# Calculated shear modulus and lattice parameter a of crystals of the Cu3Au type

Each of the 6 crystals of the Cu3Au type below appears with its shear modulus and lattice parameter a, computed with MACE-MPA-0 in MACE 0.3.16.

| crystal | shear modulus (GPa) | a (Å) |
|---|---|---|
| NbPt3 | 76 | 3.998 |
| TaPt3 | 68 | 3.988 |
| Co3Tc | 112 | 3.589 |
| MgGa3 | 11 | 4.213 |
| LuAl3 | 62 | 4.196 |
| VPt3 | 116 | 3.924 |

In general, a higher shear modulus goes with a smaller lattice parameter a in this table, though not in every case. Compared with TaPt3, NbPt3 has the higher shear modulus (76 GPa against 68 GPa), but its lattice parameter a, 3.998 Å, is larger than the 3.988 Å of TaPt3. The shear modulus ranges from 11 GPa for MgGa3 to 116 GPa for VPt3.